## A table of calculated density of states near the Fermi level and Fermi velocity for elemental crystals

Using Elk and PBEsol, we determined the density of states near the Fermi level and Fermi velocity of 14 elemental crystals. The table summarizes these results. The calculations were carried out on structures relaxed with PBE.

```
crystal        DOS within 0.2 eV of the Fermi level (states/eV per atom)  mean Fermi velocity (×10⁵ m/s)
Nd (bcc)                                                           8.204                             1.0
Sm (hcp)                                                           8.132                             0.6
La (hcp)                                                           2.043                             3.2
Sc (hcp)                                                           2.018                             2.3
Nb (bcc)                                                           1.543                             5.5
Co (bcc)                                                           1.526                             3.1
Rh (fcc)                                                           1.380                             5.9
Ta (hcp)                                                           1.293                             4.9
Mo (fcc)                                                           1.274                             5.4
Co (fcc)                                                           1.187                             3.7
K (bcc)                                                            0.751                             8.3
Re (P6_3/mmc)                                                      0.730                             5.3
Mg (bcc)                                                           0.436                            11.4
Cu (bcc)                                                           0.322                            10.6
```

The highest density of states near the Fermi level in the table was found for Nd, at 8.204 states/eV per atom, and the lowest for Cu, at 0.322 states/eV per atom. The data showed a general tendency for the density of states near the Fermi level to be lower where the Fermi velocity was higher. The tendency did not hold for Nb compared with Co (fcc): with a higher Fermi velocity (5.5 ×10⁵ m/s against 3.7 ×10⁵ m/s), Nb had a higher density of states near the Fermi level, 1.543 states/eV per atom against 1.187 states/eV per atom. A further exception was found for Rh and Re: Rh had the higher Fermi velocity (5.9 ×10⁵ m/s against 5.3 ×10⁵ m/s), yet its density of states near the Fermi level of 1.380 states/eV per atom was higher than the 0.730 states/eV per atom of Re.